For 18 crystals that contain tin, formation energies were calculated with PBEsol in VASP and are tabulated below. The mean atomic mass requires no calculation beyond the formula. Whether every one of these crystals can be made is not shown by these calculations. Some exist only on paper.

| crystal | mean atomic mass (u) | formation energy (eV/atom) |
|---|---|---|
| Ti3SnO8 (Immm) | 32.5 | -2.77 |
| Cu4SiSnO8 (I-4) | 37.8 | -1.09 |
| GeSnO4 (F-43m) | 42.6 | -1.41 |
| Sr3Nb2SnO9 (P-3m1) | 47.4 | -2.71 |
| KBaNaSnO4 (P-1) | 47.8 | -1.85 |
| Ti12TlCd2Sn (P-6m2) | 70.1 | -0.10 |
| MnCoSn (P6_3/mmc) | 77.5 | 0.00 |
| Cd7SnSe4S4 (Cmmm) | 84.4 | -0.49 |
| Sn2SeS (Pmc2_1) | 87.1 | -0.45 |
| ZnCu2SnTe3S (P1) | 90.8 | -0.24 |
| GeSn4C (Imm2) | 93.2 | 0.51 |
| HgSnS2 (P-4m2) | 95.9 | -0.12 |
| Zn2SnPbSb2As2 (P1) | 106.3 | 0.02 |
| Cd7Sn (P4/mmm) | 113.2 | 0.03 |
| Cu5AuSn4Bi2 (Cm) | 117.3 | -0.03 |
| NiAuSn4 (P4/mmm) | 121.8 | -0.17 |
| AgSnPb (Fmmm) | 144.6 | -0.01 |
| InAu3Sn4 (P-3m1) | 147.6 | -0.14 |

The formation energy is highest for GeSn4C, at 0.51 eV/atom, and lowest for Ti3SnO8, at -2.77 eV/atom. A higher formation energy tends to go with a higher mean atomic mass. An exception is GeSn4C: its formation energy is higher than that of InAu3Sn4 (0.51 eV/atom against -0.14 eV/atom), yet its mean atomic mass is lower (93.2 u against 147.6 u). The mean formation energy is -1.97 eV/atom for the 5 crystals that contain oxygen and -0.09 eV/atom for all others.